Density of states near the Fermi level and change in volume per atom in point defects in crystals that contain strontium, computed values

For 11 point defects in crystals that contain strontium, density of states near the Fermi level and change in volume per atom were computed using r2SCAN in the unnamed code, and the results are collected below.

```
crystal      crystal structure                      defect  DOS within 0.4 eV of the Fermi level (states/eV per atom)  change in volume (%)
SrCuO2                  P4/mmm  Au-doped, cell of 32 atoms                                                       0.17                  1.81
Sr2InPd2                  C2/c  Ag-doped, cell of 30 atoms                                                       0.44                 -0.74
SrCu2O3                   Cmmm                     8.33% F                                                       0.30                  0.92
Sr2Cu6P5                I4/mmm                      10% As                                                       0.20                  1.28
SrCa5                     C2/m  Hf-doped, cell of 36 atoms                                                       1.17                 -3.16
SrNb3O6                    R3m   Y-doped, cell of 70 atoms                                                       0.41                 -0.08
Sr2AlGa3Au4               C222  Ag-doped, cell of 30 atoms                                                       0.41                  0.16
SrCu4As2                  R-3m                     12.5% S                                                       0.21                 -0.62
SrPd2As2                P4/mmm                      25% In                                                       0.33                  6.56
SrPt3P                  P4/nmm  Al-doped, cell of 30 atoms                                                       0.37                  0.39
Sr2AlMoO6                Fm-3m  Ta-doped, cell of 40 atoms                                                       0.20                  0.67
```

Between Hf-doped SrCa5 (-3.16 %) and SrPd2As2 with 25% In (6.56 %) lies the whole spread of change in volume per atom in this table. A higher density of states near the Fermi level tends to come with a smaller change in volume per atom in this set. SrPd2As2 with 25% In and Ta-doped Sr2AlMoO6 go against this: SrPd2As2 with 25% In has the higher density of states near the Fermi level (0.33 states/eV per atom against 0.20 states/eV per atom), yet its change in volume per atom is larger, 6.56 % against 0.67 %.